Data brief: distance to the site's neighbours and change in volume per atom of point defects in crystals that contain platinum

This brief covers 12 point defects in crystals that contain platinum. Their distance to the site's neighbours and change in volume per atom were calculated with PBEsol, run in the unnamed code.

```
crystal,crystal structure,defect,mean distance to neighbours (Å),change in volume (%)
Nb3Pt,Pm-3n,25% Ni,2.82,-1.327
Pt,fcc,"Be-doped, cell of 36 atoms",2.71,-0.926
MnPt8,I4/mmm,"Co-doped, cell of 27 atoms",2.72,-0.901
PtIr6,Immm,14.3% Co,2.69,-0.583
Pt2Si3Sn2C3,P3m1,"N-doped, cell of 40 atoms",1.77,-0.339
AlPt3,P4/mbm,25% Zn,2.68,-0.035
PtSn3SeS7,R3m,"As-doped, cell of 48 atoms",2.68,0.346
ScInPdPt,F-43m,"Tl-doped, cell of 32 atoms",2.86,0.371
Mg2Pt,I4/mcm,"Tl-doped, cell of 24 atoms",2.85,0.728
CoPtO2,R-3m,"Ag-doped, cell of 28 atoms",2.09,0.955
Ti2GaPt2Sb,I-42d,"Sc-doped, cell of 24 atoms",2.90,1.176
PtS,P4_2/m,6.25% Bi,2.66,2.630
```

In this table the distance to the site's neighbours and the change in volume per atom show no clear relation. The distance to the site's neighbours is almost equal for AlPt3 with 25% Zn and PtS with 6.25% Bi, at 2.68 Å and 2.66 Å, yet their change in volume per atom differs clearly, −0.035 % against 2.630 %. Of all the entries, Sc-doped Ti2GaPt2Sb has the largest distance to the site's neighbours, at 2.90 Å. The smallest distance to the site's neighbours, 1.77 Å, is found for N-doped Pt2Si3Sn2C3.